For each of 11 crystals of space group C2/m, the workflow calculated the density and transverse speed of sound with SevenNet-0+D3(BJ), using SevenNet 0.13.0. The results are collected in the following table.

| crystal | density (g/cm³) | transverse speed of sound (km/s) |
|---|---|---|
| ScInO3 | 5.395 | 2.6 |
| La2ScAlO6 | 6.143 | 3.2 |
| ScAlCu2O4 | 4.810 | 3.4 |
| ScAlO3 | 3.516 | 4.5 |
| HfGeO4 | 6.765 | 2.3 |
| Y2ScAlO6 | 5.050 | 3.7 |
| Cd2HgF6 | 7.202 | 1.5 |
| MgSiO3 | 3.326 | 5.0 |
| Zn2GeSnO6 | 6.007 | 3.2 |
| ScGaO3 | 4.535 | 3.6 |
| Ca2HfSnO6 | 6.154 | 3.5 |

In general, a higher density goes along with a lower transverse speed of sound in these crystals, with some exceptions. The comparison between Ca2HfSnO6 and ScInO3 departs from this pattern, since Ca2HfSnO6 has the higher density, 6.154 g/cm³ against 5.395 g/cm³, while its transverse speed of sound is higher, 3.5 km/s against 2.6 km/s. Of the crystals in the table, Cd2HgF6 has the highest density, at 7.202 g/cm³, and MgSiO3 the lowest density, at 3.326 g/cm³.